Using r2SCAN in GPAW, we calculate the mean nearest-neighbour distance, density and Fermi velocity for each of 10 crystals of space group R-3m that contain platinum. The table shows the values.

| crystal | mean nearest-neighbour distance (Å) | density (g/cm³) | mean Fermi velocity (×10⁵ m/s) |
|---|---|---|---|
| AuPt | 2.8415 | 19.7 | 6.9 |
| PdPt | 2.7707 | 16.5 | 3.5 |
| PtIr | 2.7442 | 21.7 | 5.0 |
| PtRh | 2.7435 | 16.8 | 4.3 |
| PtRu | 2.7308 | 17.0 | 4.5 |
| MgPt | 2.7141 | 11.3 | 8.7 |
| CuPt | 2.6551 | 15.6 | 8.0 |
| AlPt | 2.6302 | 12.4 | 10.4 |
| PtSnO2 | 2.0829 | 9.8 | 4.2 |
| PtGeO2 | 2.0382 | 10.2 | 4.1 |

In most cases, a larger mean nearest-neighbour distance goes with a higher density. PdPt and PtRu go against this tendency. The mean nearest-neighbour distance of PdPt is larger (2.7707 Å against 2.7308 Å), yet its density is lower (16.5 g/cm³ against 17.0 g/cm³). PtIr and MgPt have nearly the same mean nearest-neighbour distance (2.7442 Å and 2.7141 Å), but clearly different values of density: 21.7 g/cm³ and 11.3 g/cm³.